This table lists the density of states near the Fermi level and work function of 6 films with (001) faces, as calculated with BLYP in VASP. Structures used here come from an earlier relaxation with PBE.

```
crystal     crystal structure    film  DOS within 0.2 eV of the Fermi level (states/eV per atom)  work function (eV)
Ti2N(001)            I4_1/amd   6.7 Å                                                       0.73                3.23
ScBN2(001)               C2/m   9.9 Å                                                       0.13                4.11
TiCu(001)              P4/nmm  11.8 Å                                                       1.17                3.81
CrTe(001)           rock salt  11.4 Å                                                       0.53                3.94
ScP(001)            rock salt  15.9 Å                                                       0.11                4.16
TiSi2(001)               Fddd  10.7 Å                                                       0.64                3.36
```

As a rule, a larger work function goes with a lower density of states near the Fermi level in this table, though not in every case. One exception is TiCu(001): its work function is larger than that of Ti2N(001) (3.81 eV against 3.23 eV), yet its density of states near the Fermi level is higher (1.17 states/eV per atom against 0.73 states/eV per atom).